**Calculated Young's modulus, volume per atom, minimum optical phonon frequency and density of crystals of space group C2/m**

We calculated the Young's modulus, volume per atom, minimum optical phonon frequency and density of 12 crystals of space group C2/m with SevenNet-l3i5, using SevenNet, and collected the results in the table below.

| crystal | Young's modulus (GPa) | volume per atom (Å³) | min. optical phonon at Γ (cm⁻¹) | density (g/cm³) |
|---|---|---|---|---|
| TlBiSeS | 41.9 | 29.16 | 32.5 | 7.5 |
| Cs4KF5 | 28.0 | 26.96 | 40.3 | 4.1 |
| Sn5SeS4 | 58.2 | 25.49 | −69.3 | 5.2 |
| KNaCo4Se4 | 36.4 | 19.33 | 11.9 | 5.3 |
| TaPO | 80.6 | 19.23 | 38.3 | 6.6 |
| WMo2Si2Ge4 | 209.6 | 14.88 | 98.4 | 9.0 |
| Ca2ZrTeO6 | 160.1 | 13.91 | −233.9 | 4.7 |
| AlIn3Cu4O8 | 112.1 | 13.18 | 63.0 | 5.9 |
| Zr4HfN5 | 314.3 | 12.16 | 108.9 | 8.4 |
| Sc4AlGaN6 | 241.2 | 10.71 | 92.2 | 4.7 |
| Ti2TaNb2N5 | 263.4 | 10.41 | 71.2 | 8.5 |
| Mg2Cu3O5 | 165.9 | 9.96 | 106.4 | 5.3 |

The Young's modulus mostly goes up with the minimum optical phonon frequency. Compare Cs4KF5 and Ca2ZrTeO6. The minimum optical phonon frequency is 40.3 cm⁻¹ for Cs4KF5 and −233.9 cm⁻¹ for Ca2ZrTeO6, so Cs4KF5 has the higher minimum optical phonon frequency. Still, its Young's modulus of 28.0 GPa is lower than the 160.1 GPa of Ca2ZrTeO6. The range of minimum optical phonon frequency runs from −233.9 cm⁻¹ for Ca2ZrTeO6 up to 108.9 cm⁻¹ for Zr4HfN5.

Negative values in the table are imaginary frequencies. Where one shows up, the structure is not stable as given.